For 17 crystals that contain tin, the following table gives the band gaps as calculated with PBEsol in GPAW 26.7.0. We use crystal structures that were relaxed beforehand with LDA. The mean atomic mass is given by the formula and is not a calculated result.

<table>
<tr><th>crystal</th><th>mean atomic mass (u)</th><th>band gap (eV)</th></tr>
<tr><td>Ge3SnPb4 (Pmm2)</td><td>146</td><td>0.0</td></tr>
<tr><td>Au2HgSn (P-6m2)</td><td>178</td><td>0.0</td></tr>
<tr><td>Ge2Sn2SeS (P4mm)</td><td>82</td><td>0.0</td></tr>
<tr><td>In3Au2Pd2Sn (Amm2)</td><td>134</td><td>0.0</td></tr>
<tr><td>SnH5CI3N2 (Amm2)</td><td>45</td><td>0.3</td></tr>
<tr><td>ZnSnP2 (Pmn2_1)</td><td>62</td><td>0.3</td></tr>
<tr><td>SnH5CI2BrN2 (Pm)</td><td>41</td><td>0.4</td></tr>
<tr><td>K2Sn2Se5 (C2/c)</td><td>79</td><td>0.9</td></tr>
<tr><td>ZrSnPb2S2O4 (I4/m)</td><td>75</td><td>1.0</td></tr>
<tr><td>SnO2 (rutile)</td><td>50</td><td>1.2</td></tr>
<tr><td>SnO2 (P3_221)</td><td>50</td><td>1.5</td></tr>
<tr><td>WSnO5 (I4mm)</td><td>55</td><td>2.2</td></tr>
<tr><td>SnSiO4 (Cmmm)</td><td>35</td><td>2.4</td></tr>
<tr><td>HfSnO4 (Cmmm)</td><td>60</td><td>2.5</td></tr>
<tr><td>SrHf2SnO6 (Amm2)</td><td>66</td><td>3.4</td></tr>
<tr><td>Ca2TiSnO6 (I4/m)</td><td>34</td><td>3.4</td></tr>
<tr><td>Si2SnO6 (C2)</td><td>30</td><td>3.5</td></tr>
</table>

Crystals with a higher mean atomic mass tend to have a smaller band gap, though the relation is not strict. Compared with SnH5CI2BrN2, SrHf2SnO6 has a higher mean atomic mass, 66 u against 41 u, but a band gap that is larger, 3.4 eV against 0.4 eV.